### Calculated density, density of states near the Fermi level and lattice parameter a of crystals of space group P3m1 that contain molybdenum

For 14 crystals of space group P3m1 that contain molybdenum, the density, density of states near the Fermi level and lattice parameter a given here were calculated with optB88-vdW, using CP2K 2026.2. Unlike the other columns, the mean atomic mass needs no calculation. The formula gives it.

| crystal | mean atomic mass (u) | density (g/cm³) | DOS within 0.2 eV of the Fermi level (states/eV per atom) | a (Å) |
|---|---|---|---|---|
| MoSi3C4 | 28.53 | 4.3 | 0.257 | 3.10 |
| Nb2Mo2CN3 | 53.97 | 8.3 | 0.427 | 2.94 |
| ZrMoTeSe3 | 91.95 | 6.2 | 0.411 | 3.55 |
| NbMoTeSe3 | 92.23 | 6.5 | 0.572 | 3.48 |
| MoSnTeSe3 | 96.53 | 6.1 | 0.325 | 3.45 |
| TaMoTe2S2 | 99.37 | 7.2 | 0.577 | 3.47 |
| HfMoTeSe3 | 106.49 | 7.2 | 0.307 | 3.55 |
| TiTaMo | 108.26 | 10.7 | 1.165 | 4.50 |
| TaVMo | 109.28 | 11.5 | 1.056 | 4.40 |
| TaMoTe2Se2 | 115.01 | 7.7 | 0.508 | 3.54 |
| TaMoTe3S | 115.29 | 7.5 | 0.587 | 3.57 |
| TaNbMo | 123.27 | 11.8 | 0.924 | 4.56 |
| Nb3W2Mo | 123.72 | 12.1 | 0.608 | 4.58 |
| TaWMo | 153.58 | 15.4 | 0.490 | 4.53 |

Now compare mean atomic mass and lattice parameter a. Crystals with a higher mean atomic mass mostly have a larger lattice parameter a as well. This is a tendency, not a strict rule. The trend does not hold for every pair. Compare TaMoTe2S2 with ZrMoTeSe3. The mean atomic mass of TaMoTe2S2 is 99.37 u, that of ZrMoTeSe3 is 91.95 u. But the lattice parameter a of TaMoTe2S2 is smaller, at 3.47 Å against 3.55 Å. A similar mean atomic mass does not mean a similar lattice parameter a. HfMoTeSe3 and TiTaMo show this. The mean atomic mass is 106.49 u against 108.26 u, but the lattice parameter a is 3.55 Å against 4.50 Å. In this set, Nb3W2Mo has the largest lattice parameter a: 4.58 Å. Nb2Mo2CN3 lies at the other end, with 2.94 Å.